**Calculated electron affinity, band gap and ionisation energy for single layers that contain sulfur**

Calculated electron affinity, band gap and ionisation energy for 7 single layers that contain sulfur (TPSS, VASP 6.6.1).

```
crystal      electron affinity (eV)  band gap (eV)  ionisation energy (eV)
Sn3Se2S4                       5.18           1.39                    6.57
Sn3Te2S4                       5.15           0.87                    6.02
BiSb3Te4S2                     4.35           0.81                    5.16
Ge2Bi2S5                       5.17           0.77                    5.93
Sb2S3                          5.16           0.75                    5.92
BiSb3Te4SeS                    4.37           0.72                    5.09
Ge2Sb2S5                       4.92           0.66                    5.58
```

Sn3Se2S4 has the largest band gap, at 1.39 eV. Ge2Sb2S5 has the smallest, at 0.66 eV. In crystals whose ionisation energy is higher, the band gap is mostly larger. Compare Sb2S3 with BiSb3Te4S2: Sb2S3 has the higher ionisation energy (5.92 eV against 5.16 eV) but the smaller band gap (0.75 eV against 0.81 eV). For the 4 entries that contain antimony, the mean band gap comes to 0.73 eV, against 1.01 eV for the others.